For 6 crystals that contain cobalt we calculated the orbital moment of the most magnetic element, magnetocrystalline anisotropy per volume and elastic constant C44 with PBEsol in VASP, and the table collects those values.

| crystal | structure | orbital moment of the most magnetic element (μB) | magnetic anisotropy per volume, positive for an easy axis (MJ/m³) | C44 (GPa) |
|---|---|---|---|---|
| Co2NiIr | P4/mmm | 0.0888 | −1.948 | 167.20 |
| FeCo2Si | Heusler | 0.0673 | 0.000 | 146.03 |
| MnCo2Ge | Heusler | 0.0155 | 0.000 | 143.74 |
| Co2NiAg | P4/mmm | 0.1043 | 1.785 | 113.04 |
| CoPt7 | Fm-3m | 0.0295 | 0.000 | 110.54 |
| Sc2AlCo | P4/mmm | 0.0356 | 0.029 | 68.68 |

Among these crystals, Co2NiIr has the highest elastic constant C44, 167.20 GPa, while Sc2AlCo has the lowest, 68.68 GPa. A crystal with a higher elastic constant C44 here usually has a lower magnetocrystalline anisotropy per volume, though it isn't a strict rule. Not every crystal fits, though. Co2NiAg has an elastic constant C44 of 113.04 GPa against 110.54 GPa for CoPt7, but its magnetocrystalline anisotropy per volume, at 1.785 MJ/m³, is higher than the 0.000 MJ/m³ of CoPt7.